### Point defects in crystals that contain selenium, calculated maximum shift of a host atom, density of states near the Fermi level and outward shift of the neighbours

This table holds calculated maximum shift of a host atom, density of states near the Fermi level and outward shift of the neighbours for 10 point defects in crystals that contain selenium. The method was PBEsol, and the program was VASP 6.6.1.

```
crystal     crystal structure                                                      defect  max. shift of a host atom (Å)  DOS within 0.4 eV of the Fermi level (states/eV per atom)  mean outward shift of neighbours (Å)
ZrHfSe4                  R-3m  Se vacancy (next to 3 Hf, 3 Se and 1 Zr), cell of 23 atoms                            0.7                                                      0.343                                 -0.21
GaIn2Te2Se               P3m1                                Se vacancy, cell of 23 atoms                            1.5                                                      0.360                                 -0.25
MgPbSeC                   R3m                          C-on-Se antisite, cell of 28 atoms                            0.5                                                      0.376                                 -0.41
NbSe2                       –                         Se vacancy, sheet, cell of 35 atoms                            0.4                                                      0.378                                  0.42
Ta4GaSe8                F-43m           Ga-on-Se antisite (3-fold site), cell of 26 atoms                            0.2                                                      0.390                                 -0.18
PdPtTe2Se2               P3m1                                Pt vacancy, cell of 23 atoms                            0.2                                                      0.420                                  0.10
In2TeSe                  R-3m                         Se-on-In antisite, cell of 28 atoms                            0.1                                                      0.436                                  0.06
NiTeSe                   P3m1                                Se vacancy, cell of 26 atoms                            0.2                                                      0.515                                  0.19
PdSe2                    Pa-3                         Se-on-Pd antisite, cell of 24 atoms                            0.1                                                      0.542                                  0.15
AgSe              zinc blende                                Se vacancy, cell of 31 atoms                            0.7                                                      0.747                                  0.68
```

Of all entries, the Se vacancy in AgSe shows the highest density of states near the Fermi level, 0.747 states/eV per atom. At the other end is the Se vacancy in ZrHfSe4, with 0.343 states/eV per atom. In most cases, where the outward shift of the neighbours is larger, the density of states near the Fermi level is higher. The Se vacancy in NbSe2 goes against this. Its outward shift of the neighbours is larger than that of the Se-on-In antisite in In2TeSe (0.42 Å against 0.06 Å). Yet its density of states near the Fermi level is lower (0.378 states/eV per atom against 0.436 states/eV per atom). The same break in the trend appears for the Se vacancy in ZrHfSe4 and the C-on-Se antisite in MgPbSeC. The outward shift of the neighbours of the Se vacancy in ZrHfSe4 (-0.21 Å) is larger than that of the C-on-Se antisite in MgPbSeC (-0.41 Å). Even so, the density of states near the Fermi level of the Se vacancy in ZrHfSe4 (0.343 states/eV per atom) is lower than that of the C-on-Se antisite in MgPbSeC (0.376 states/eV per atom).